Calculated formation energy, lattice parameter a and minimum optical phonon frequency of crystals of space group Pmm2

The table lists the formation energy, lattice parameter a and minimum optical phonon frequency of 10 crystals of space group Pmm2, as calculated with WC in SIESTA.

```
crystal,formation energy (eV/atom),a (Å),min. optical phonon at Γ (cm⁻¹)
GaIn3As3N,-0.08,4.025,18.8
GaIn3Sb4,-0.08,4.564,34.9
Pb4TeSe2S,-0.53,4.361,-31.0
GaInAsP,-0.26,4.081,64.0
TaNb2VN4,-1.56,2.899,184.2
CdHgTeSe,-0.30,4.491,21.7
Sn4TeSe2S,-0.44,4.253,-61.7
Ge4TeSe2S,-0.23,3.981,-97.2
GaInSbAs,-0.15,4.317,47.2
GaIn3As3P,-0.21,4.200,43.5
```

No consistent tendency links the lattice parameter a to the minimum optical phonon frequency among the listed crystals. The minimum optical phonon frequency increases steadily down the group in the series Ge4TeSe2S -97.2 cm⁻¹, Sn4TeSe2S -61.7 cm⁻¹, Pb4TeSe2S -31.0 cm⁻¹, in which only one element is varied. As is customary, imaginary phonon frequencies are reported here with a negative sign. A structure for which they appear is not stable in the form considered. It is not shown by these calculations whether all of the crystals can be made. Some are known only on paper.